The table lists the maximum gap near the Fermi level and defect formation energy of 10 point defects in crystals that contain gallium. All values were calculated with r2SCAN in VASP.

| crystal | crystal structure | defect | max. gap near the Fermi level (eV) | defect formation energy (eV) |
|---|---|---|---|---|
| Li3AlGa2O6 | C2/m | Al-on-Ga antisite, cell of 36 atoms | 5.51 | -3.19 |
| TaGa2SbO8 | Cmmm | O vacancy (next to 2 Ga and 1 Ta), cell of 23 atoms | 2.06 | 5.86 |
| Al2GaInN4 | Pm | In-on-Ga antisite, cell of 32 atoms | 2.04 | 1.65 |
| Ga3InN4 | P6_3mc | Ga interstitial, cell of 49 atoms | 1.34 | 7.05 |
| GaAlAs2 | Cm | H interstitial, cell of 33 atoms | 1.23 | 1.94 |
| Sc2AlGaN4 | I-4 | N interstitial, cell of 33 atoms | 0.96 | 2.61 |
| GaInAs2 | R3m | As-on-Ga antisite, cell of 28 atoms | 0.67 | 2.01 |
| Ga2In3As2P3 | R3m | As vacancy (next to 1 Ga and 3 In), cell of 29 atoms | 0.56 | 2.44 |
| Sc3AlGaN5 | Cm | N vacancy (next to 1 Al and 5 Sc), cell of 29 atoms | 0.43 | 4.39 |
| Ga2InAs3 | Pmm2 | Ga-on-In antisite, cell of 24 atoms | 0.41 | -0.16 |

For these crystals, the maximum gap near the Fermi level does not follow the defect formation energy in any clear way. The largest maximum gap near the Fermi level belongs to the Al-on-Ga antisite in Li3AlGa2O6, with 5.51 eV. The smallest maximum gap near the Fermi level belongs to the Ga-on-In antisite in Ga2InAs3, with 0.41 eV. We split the table into two groups. The 4 crystals that contain arsenic have a mean maximum gap near the Fermi level of 0.72 eV. The others average 2.06 eV.

The defects are neutral. Their energies are for atoms exchanged with the pure elements.